This table holds calculated Fermi velocity and mean nearest-neighbour distance for 12 crystals that contain tin. The method was r2SCAN, and the program was VASP 6.6.1. Mean atomic mass is a property of the formula, not an output of the calculations.

| crystal | structure | mean Fermi velocity (×10⁵ m/s) | mean atomic mass (u) | mean nearest-neighbour distance (Å) |
|---|---|---|---|---|
| SnBi | I-4m2 | 11.241 | 164 | 3.18 |
| LaSn3 | Cu3Au type | 6.625 | 124 | 3.39 |
| HgSnTeS | P4/mmm | 8.025 | 120 | 2.84 |
| AgSn | WC type | 12.809 | 113 | 2.99 |
| GeSn2 | fluorite | 9.901 | 103 | 3.00 |
| SnSe | P4_2/mmc | 5.486 | 99 | 2.81 |
| CdSnTeS | P4/mmm | 7.352 | 98 | 2.88 |
| TaGeSnC | Pmm2 | 4.732 | 96 | 2.25 |
| Cu2SnSb | Cmmm | 10.676 | 92 | 2.93 |
| CoSn | NiAs type | 3.692 | 89 | 2.58 |
| NiSn | NiAs type | 7.199 | 89 | 2.57 |
| SiGeSn2 | P3m1 | 4.247 | 85 | 2.59 |

- A larger mean nearest-neighbour distance usually goes with a higher Fermi velocity in this table.
- Compare LaSn3 and Cu2SnSb. LaSn3 has the larger mean nearest-neighbour distance, 3.39 Å against 2.93 Å. Its Fermi velocity, 6.625 ×10⁵ m/s, is still lower than the 10.676 ×10⁵ m/s of Cu2SnSb.
- The Fermi velocity spans from 3.692 ×10⁵ m/s for CoSn to 12.809 ×10⁵ m/s for AgSn.